## Calculated minimum direct gap, surface energy and mean nearest-neighbour distance of films that contain phosphorus

Below are the calculated minimum direct gap, surface energy and mean nearest-neighbour distance of 9 films that contain phosphorus. All values come from r2SCAN calculations in VASP 6.6.1.

| crystal | crystal structure | film | minimum direct gap (eV) | surface energy (J/m²) | mean nearest-neighbour distance (Å) |
|---|---|---|---|---|---|
| GaInSbP(11-20) | P3m1 | 6.3 Å | 0.909 | 0.3 | 2.49 |
| BiPO4(001) | Cmcm | 3.6 Å | 3.554 | 0.4 | 1.65 |
| Mg3P2(111) | Pn-3m | 7.0 Å | 1.818 | 0.5 | 2.51 |
| GaInP2(11-20) | P3m1 | 10.0 Å | 1.873 | 0.6 | 2.39 |
| AlGaInP3(010) | Cm | 3.9 Å | 2.461 | 0.7 | 2.32 |
| SrZn2P2(11-20) | P-3m1 | 8.1 Å | 1.607 | 0.7 | 2.51 |
| GaIn2P3(010) | Imm2 | 12.1 Å | 1.502 | 0.8 | 2.43 |
| AlP(11-20) | wurtzite | 9.7 Å | 2.336 | 1.0 | 2.33 |
| Al4InSb4P(100) | I-4 | 14.4 Å | 0.731 | 1.0 | 2.57 |

The largest minimum direct gap belongs to BiPO4(001) (3.554 eV). The smallest belongs to Al4InSb4P(100) (0.731 eV). Crystals with a larger minimum direct gap mostly have a smaller mean nearest-neighbour distance. The tendency fails for Mg3P2(111) and GaIn2P3(010). Although Mg3P2(111) has the larger minimum direct gap, 1.818 eV against 1.502 eV, its mean nearest-neighbour distance of 2.51 Å is larger than the 2.43 Å of GaIn2P3(010). Averaged over the 5 crystals that contain indium, the minimum direct gap is 1.495 eV, compared with 2.329 eV for the rest.